Table of electron affinity and minimum direct gap for films that contain hafnium

Listed below are the electron affinity and minimum direct gap of 8 films that contain hafnium, each computed at the LDA level with VASP 6.6.1. The geometries used here were taken from earlier relaxations with PBEsol.

| crystal | crystal structure | film | electron affinity (eV) | minimum direct gap (eV) |
|---|---|---|---|---|
| SrHfO3(001) | Pnma | 11.5 Å | 2.40 | 3.73 |
| HfO2(001) | rutile | 9.6 Å | 2.48 | 3.90 |
| Cs2HfCl6(111) | Fm-3m | 17.9 Å | 2.94 | 4.06 |
| ZrHfO4(010) | Pc | 15.7 Å | 3.99 | 3.62 |
| HfGeTe4(110) | Cmc2_1 | 3.8 Å | 4.08 | 1.19 |
| HfTiO4(110) | Pmc2_1 | 7.1 Å | 4.42 | 3.45 |
| HfSe2(001) | P2_1/c | 16.2 Å | 4.78 | 0.93 |
| HfSnO4(010) | Cmmm | 13.6 Å | 5.95 | 1.80 |

When the crystals were compared pairwise, the one with the larger minimum direct gap usually had the smaller electron affinity. The trend was broken by Cs2HfCl6(111) and SrHfO3(001): although the minimum direct gap was larger for Cs2HfCl6(111) (4.06 eV) than for SrHfO3(001) (3.73 eV), the electron affinity of Cs2HfCl6(111) was larger, at 2.94 eV against 2.40 eV. The mean minimum direct gap was 3.30 eV among the 5 crystals that contain oxygen and 2.06 eV among those that did not.